Table of Fermi velocity and density of states near the Fermi level for crystals of three elements

This table gives the Fermi velocity and density of states near the Fermi level of 12 crystals of three elements as calculated with optB88-vdW in SIESTA. The structures used here had been relaxed beforehand with a different method, PBEsol. The mean atomic mass in the table is not a calculated result but follows directly from the formula.

```
crystal,structure,mean atomic mass (u),mean Fermi velocity (×10⁵ m/s),DOS within 0.2 eV of the Fermi level (states/eV per atom)
SrZrBi2,R-3m,149.20,5.525,0.3
PtIrSi,half-Heusler,138.46,10.487,0.3
CuAuSn2,P-3m1,124.48,11.616,0.3
Ag2PtSn,F-43m,132.38,9.334,0.4
AlHgO2,R-3m,64.89,3.570,0.4
LiGa2Ir,Heusler,84.65,8.167,0.4
CoRuSi2,P4/mmm,54.04,4.209,0.4
TiNbSi2,Immm,49.24,5.279,0.5
BaGaAg2,R-3m,105.70,5.675,0.5
TiAlRu2,Heusler,69.25,3.443,0.9
NbNiSi,half-Heusler,59.89,3.060,1.0
TiVC,P3m1,36.94,2.192,1.1
```

No crystal here exceeds CuAuSn2 in Fermi velocity, which reaches 11.616 ×10⁵ m/s, and none falls below TiVC, which comes to 2.192 ×10⁵ m/s. The Fermi velocity and the density of states near the Fermi level move mostly in opposite directions: a higher Fermi velocity usually goes with a lower density of states near the Fermi level. Ag2PtSn and SrZrBi2 go against this tendency: Ag2PtSn has the higher Fermi velocity (9.334 ×10⁵ m/s against 5.525 ×10⁵ m/s), yet its density of states near the Fermi level is higher, 0.4 states/eV per atom against 0.3 states/eV per atom. The tendency is broken by BaGaAg2 and AlHgO2 as well. Here the higher Fermi velocity belongs to BaGaAg2, 5.675 ×10⁵ m/s as opposed to 3.570 ×10⁵ m/s, whereas the density of states near the Fermi level is higher for BaGaAg2 (0.5 states/eV per atom) than for AlHgO2 (0.4 states/eV per atom).